The table below lists the minimum direct gaps of 8 crystals of space group P3m1 that contain phosphorus, calculated with PBE+D3(BJ) in GPAW. The geometries had been optimized with PBE prior to the calculations reported here. The mean atomic mass follows from the chemical formula, so it does not depend on the calculations.

```
crystal    mean atomic mass (u)  minimum direct gap (eV)
Al3As2P                   43.63                     2.03
GaAlP2                    39.66                     1.57
AlGaInP3                  50.74                     1.05
GaBP2                     35.62                     0.96
Ga2AsP                    61.34                     0.73
Al3SbAsP                  51.43                     0.59
GaIn2P3                   65.38                     0.43
GaIn2AsP2                 72.71                     0.25
```

The table shows a tendency for the minimum direct gap to be smaller in crystals whose mean atomic mass is higher. The trend does not hold for Al3As2P and GaBP2. Although the mean atomic mass of Al3As2P is higher, at 43.63 u compared with 35.62 u, its minimum direct gap is larger: 2.03 eV against 0.96 eV. Averaged over the 4 crystals that contain aluminium, the minimum direct gap is 1.31 eV. For the remaining crystals the mean is 0.59 eV. Among these crystals, Al3As2P has the largest minimum direct gap, at 2.03 eV, and GaIn2AsP2 the smallest, at 0.25 eV.